The table below lists the ionisation energy, minimum direct gap and electron affinity of 9 films with (100) faces that contain oxygen, all calculated with r2SCAN in VASP. The crystal structures used here had been relaxed beforehand with PBEsol.

| crystal | crystal structure | film | ionisation energy (eV) | minimum direct gap (eV) | electron affinity (eV) |
|---|---|---|---|---|---|
| Y2TeO2(100) | I4/mmm | 3.9 Å | 4.6 | 1.572 | 3.07 |
| ZrHfO4(100) | Pmmn | 5.4 Å | 4.9 | 3.013 | 1.87 |
| HfTiO4(100) | Pmma | 7.8 Å | 7.1 | 3.244 | 4.27 |
| Zn2GeSn2O8(100) | C2/m | 15.6 Å | 7.6 | 2.243 | 5.32 |
| AlNO4(100) | P2_1 | 11.6 Å | 7.7 | 2.361 | 5.36 |
| TiO2(100) | P4_2/mnm | 11.5 Å | 8.0 | 2.442 | 5.58 |
| NbAlO4(100) | C2/m | 11.6 Å | 8.1 | 3.835 | 4.25 |
| SiGeO4(100) | Cmmm | 12.1 Å | 8.4 | 3.493 | 4.95 |
| SiO2(100) | P4_12_12 | 5.0 Å | 9.0 | 6.479 | 2.55 |

Looking at the minimum direct gap, the values span from 1.572 eV for Y2TeO2(100) to 6.479 eV for SiO2(100). Sorting the table by ionisation energy shows the minimum direct gap mostly rising with it, so crystals with a higher ionisation energy usually have a larger minimum direct gap. Zn2GeSn2O8(100) and ZrHfO4(100) break the pattern: Zn2GeSn2O8(100) has the higher ionisation energy of the two (7.6 eV versus 4.9 eV), and still its minimum direct gap (2.243 eV) is smaller than that of ZrHfO4(100) (3.013 eV).